Calculated minimum direct gap, density and volume per atom for crystals of four elements

I ran AM05 calculations in VASP 6.6.1 for 11 crystals of four elements, and the table gives the resulting minimum direct gap, density and volume per atom. The mean atomic mass was derived from the formula rather than from the runs.

| crystal | structure | minimum direct gap (eV) | mean atomic mass (u) | density (g/cm³) | volume per atom (Å³) |
|---|---|---|---|---|---|
| TiGe2SnO6 | P4/mmm | 1.928 | 41 | 5.6 | 12.187 |
| Sr2MgWO6 | Fm-3m | 2.942 | 48 | 6.4 | 12.399 |
| Zn2GaIn3O8 | R-3m | 1.494 | 48 | 6.5 | 12.196 |
| Sr2TaGaO6 | Fm-3m | 3.946 | 52 | 7.0 | 12.304 |
| Sr2HfSnO6 | C2/m | 4.180 | 57 | 7.0 | 13.418 |
| SrTiBi2O6 | R32 | 0.765 | 65 | 6.6 | 16.340 |
| NbGaPb2O6 | P4/mmm | 1.162 | 67 | 8.9 | 12.550 |
| Al2Ga2InAs5 | Imm2 | 0.677 | 68 | 4.7 | 23.915 |
| GaPb2SbO6 | P4/mmm | 0.758 | 70 | 9.3 | 12.559 |
| NbInPb2O6 | P4/mmm | 1.702 | 72 | 8.7 | 13.774 |
| ZnCu2SiTe4 | I-42m | 0.290 | 91 | 5.8 | 26.222 |

There was a general tendency for a higher mean atomic mass to go with a larger volume per atom. One exception was GaPb2SbO6: its mean atomic mass was higher than that of SrTiBi2O6 (70 u against 65 u), yet its volume per atom was smaller (12.559 Å³ against 16.340 Å³). The comparison of NbGaPb2O6 with Sr2HfSnO6 was one more case that did not follow the trend. The mean atomic mass was higher for NbGaPb2O6, at 67 u compared with 57 u for Sr2HfSnO6, yet the volume per atom of NbGaPb2O6 was smaller, at 12.550 Å³ compared with 13.418 Å³. The volume per atom ranged from 12.187 Å³ for TiGe2SnO6 up to 26.222 Å³ for ZnCu2SiTe4.